All distance to the site's neighbours and density of states near the Fermi level values for the 8 point defects in crystals that contain gold below were calculated in the unnamed code at the PBEsol level.

| crystal | crystal structure | defect | mean distance to neighbours (Å) | DOS within 0.4 eV of the Fermi level (states/eV per atom) |
|---|---|---|---|---|
| Al4CuAu | Cmme | 3.12% Cd | 3.00 | 0.352 |
| CoAuSi2 | Pmn2_1 | 12.5% Cu | 2.54 | 0.364 |
| MgAu2Sn2Pb | R3m | 12.5% Ge | 2.66 | 0.399 |
| In3Cu2Au2Sn | P3m1 | 25% Ni | 2.59 | 0.402 |
| Cu2AuPd6Sn3 | Pmmm | 25% Ga | 2.81 | 0.427 |
| NbAu2 | P6/mmm | Mo-doped, cell of 27 atoms | 2.94 | 0.441 |
| Ti3Au | Pm-3n | Pd-doped, cell of 64 atoms | 2.80 | 1.056 |
| AuPt7 | Fm-3m | 3.57% Pd | 2.78 | 1.272 |

At one end of the range stands AuPt7 with 3.57% Pd, whose density of states near the Fermi level of 1.272 states/eV per atom is the highest in the table, and at the other end Al4CuAu with 3.12% Cd, with 0.352 states/eV per atom. The distance to the site's neighbours and the density of states near the Fermi level show no clear relation to each other in this table. Cu2AuPd6Sn3 with 25% Ga and Pd-doped Ti3Au have nearly the same distance to the site's neighbours, 2.81 Å and 2.80 Å, but clearly different values of the density of states near the Fermi level, 0.427 states/eV per atom and 1.056 states/eV per atom.